**Calculated density and volume per atom of crystals that contain germanium**

Listed below are 12 crystals that contain germanium together with their density and volume per atom, as calculated in VASP at the rev-vdW-DF2 level. Bear in mind that the mean atomic mass is a property of the formula alone and not an output of the calculations.

```
crystal,density (g/cm³),volume per atom (Å³),mean atomic mass (u)
La2GeBr2 (R-3m),5.1,33.199,102.05
PdGeTe3 (C2/m),6.2,29.926,112.37
HfGeTe4 (Cmc2_1),7.2,29.333,126.92
In2GeTe2S2 (R3m),5.7,25.676,88.80
ScGe2BiSe5 (R3m),5.8,25.358,88.23
Ge2Pb2Se7S (Cm),6.4,24.759,95.38
Ge4Se3S (Pm),5.1,22.949,69.94
Sc4GeC2 (R3m),3.5,18.521,39.50
Ti2SiGe (Pmmm),5.3,15.258,49.11
Ni2Ir2SiGe (P4mm),12.9,12.941,100.42
Fe2Ge2O5 (P-3m1),5.1,12.095,37.44
GeC (NiAs type),6.6,10.728,42.32
```

Of the crystals listed, La2GeBr2 has the largest volume per atom (33.199 Å³) and GeC the smallest (10.728 Å³). As a general trend, a crystal with a higher mean atomic mass tends to have a larger volume per atom too. One case running against this is Ni2Ir2SiGe, whose mean atomic mass (100.42 u) exceeds that of ScGe2BiSe5 (88.23 u) while its volume per atom (12.941 Å³) is smaller than that of ScGe2BiSe5 (25.358 Å³). The tendency fails too for HfGeTe4 relative to La2GeBr2. The mean atomic mass of HfGeTe4 is higher (126.92 u and 102.05 u respectively), but its volume per atom is smaller (29.333 Å³ and 33.199 Å³ respectively). The mean atomic mass hardly separates La2GeBr2 (102.05 u) from Ni2Ir2SiGe (100.42 u). The volume per atom, by contrast, does: 33.199 Å³ against 12.941 Å³. The 3 crystals that contain tellurium have a mean volume per atom of 28.312 Å³, the others a mean of 19.534 Å³.